Results for crystals of space group P3m1: transverse speed of sound and Poisson's ratio

Below are calculated values for 9 crystals of space group P3m1. The table gives the transverse speed of sound and Poisson's ratio, computed with PET-OMAD-S in UPET 0.3.1. The formula alone gives the mean atomic mass. No calculation was needed for it.

```
crystal,transverse speed of sound (km/s),Poisson's ratio,mean atomic mass (u)
Ti2MoCN2,4.606,0.28,38.62
AlGa2N3,4.470,0.26,34.74
AlGaIn4N6,3.059,0.32,53.34
TaSi3Ge3C,2.814,0.31,61.89
Al2InSb3,2.288,0.27,89.01
SiGe7Sn4,2.271,0.28,84.28
In3SbPN,1.827,0.36,85.20
ZnCd2Se3,1.806,0.35,87.85
ZnHg3Se4,1.437,0.36,122.88
```

- In general, a higher Poisson's ratio goes with a lower transverse speed of sound.
- Compare AlGaIn4N6 with SiGe7Sn4. The Poisson's ratio is 0.32 for AlGaIn4N6 and 0.28 for SiGe7Sn4. The transverse speed of sound is 3.059 km/s for AlGaIn4N6 and 2.271 km/s for SiGe7Sn4, so it is higher for the crystal with the higher Poisson's ratio.
- The 3 crystals that contain aluminium have a mean Poisson's ratio of 0.28. The others have a mean of 0.32.